### Computed band gaps of crystals of space group R-3 that contain tin

In GPAW, we ran r2SCAN calculations on 9 crystals of space group R-3 that contain tin. The table holds the resulting band gaps. The structures used here come from an earlier relaxation with PBE, not with the method of the present calculations. Unlike the other columns, the mean atomic mass comes straight from the formula and not from the calculations.

<table>
<tr><th>crystal</th><th>mean atomic mass (u)</th><th>band gap (eV)</th></tr>
<tr><td>CoCu5Sn6</td><td>91</td><td>0.00</td></tr>
<tr><td>Cu5AgSn6</td><td>95</td><td>0.00</td></tr>
<tr><td>CdSnO3</td><td>56</td><td>1.53</td></tr>
<tr><td>ZnSnO3</td><td>46</td><td>1.91</td></tr>
<tr><td>CaSnBi2O6</td><td>67</td><td>3.13</td></tr>
<tr><td>CaSnB2O6</td><td>28</td><td>4.35</td></tr>
<tr><td>CdSnF6</td><td>43</td><td>4.62</td></tr>
<tr><td>CaSnF6</td><td>34</td><td>6.29</td></tr>
<tr><td>BaSnF6</td><td>46</td><td>6.45</td></tr>
</table>

On average, the band gap is 5.79 eV for the 3 crystals that contain fluorine. For the remaining crystals it is 1.82 eV. As a tendency, a crystal with a larger band gap has a lower mean atomic mass. One exception is BaSnF6, whose band gap of 6.45 eV is larger than the 4.35 eV of CaSnB2O6, whilst its mean atomic mass, 46 u, is higher than 28 u.